# Computed density of states near the Fermi level, formation energy and mean nearest-neighbour distance for crystals of space group I-4m2

For 11 crystals of space group I-4m2, the density of states near the Fermi level, formation energy and mean nearest-neighbour distance given here were obtained from PBEsol calculations carried out with VASP 6.6.1.

| crystal | DOS within 0.2 eV of the Fermi level (states/eV per atom) | formation energy (eV/atom) | mean nearest-neighbour distance (Å) |
|---|---|---|---|
| NbNiSi2 | 0.40 | -0.480 | 2.50 |
| BaSrSi4 | 0.29 | -0.402 | 2.63 |
| CaCoNiSn2 | 0.68 | -0.297 | 2.65 |
| Ga3AsN2 | 0.09 | -0.250 | 2.07 |
| KNiAgP2 | 0.48 | -0.177 | 2.52 |
| AlCoNiRu | 1.20 | -0.171 | 2.55 |
| SnSb | 0.52 | -0.001 | 3.08 |
| NiCu2Ag | 0.47 | 0.127 | 2.59 |
| Ge3SnPb2 | 0.13 | 0.205 | 2.70 |
| W4CS | 0.59 | 0.438 | 2.19 |
| GePb3C2 | 0.25 | 1.184 | 2.40 |

Of all the crystals in the table, SnSb shows the largest mean nearest-neighbour distance (3.08 Å) and Ga3AsN2 the smallest (2.07 Å). Within this set, knowing the mean nearest-neighbour distance of a crystal says little about its density of states near the Fermi level. Although the mean nearest-neighbour distance of KNiAgP2 (2.52 Å) is almost equal to that of AlCoNiRu (2.55 Å), their densities of states near the Fermi level differ markedly, at 0.48 states/eV per atom and 1.20 states/eV per atom.